Table 1 lists the mean nearest-neighbour distance, effective electron mass, minimum direct gap and density of 9 crystals of space group R-3c, calculated at the PBEsol level with Quantum ESPRESSO 7.5.

| crystal | mean nearest-neighbour distance (Å) | electron mass (mₑ) | minimum direct gap (eV) | density (g/cm³) |
|---|---|---|---|---|
| PtPb4O6 | 2.1686 | 0.41 | 0.3 | 10.374 |
| TaCuO3 | 1.9761 | 0.57 | 0.8 | 8.896 |
| ScBSe3 | 2.0950 | 0.73 | 1.4 | 4.472 |
| ZnCO3 | 1.4534 | 0.68 | 4.6 | 4.462 |
| AlInS3 | 2.4082 | 0.12 | 1.2 | 4.151 |
| Cs6I4O | 3.2125 | 0.33 | 2.1 | 4.149 |
| Sc2O3 | 2.0559 | 1.59 | 4.3 | 3.981 |
| LiAsO3 | 1.7430 | 0.42 | 2.6 | 3.923 |
| LiNO3 | 1.4316 | 3.67 | 3.4 | 2.425 |

Across the table, effective electron mass and mean nearest-neighbour distance broadly move in opposite directions. One departure from this trend involves ScBSe3 and LiAsO3: although the effective electron mass of ScBSe3 is larger (0.73 mₑ versus 0.42 mₑ), its mean nearest-neighbour distance, 2.0950 Å, is larger than that of LiAsO3, 1.7430 Å.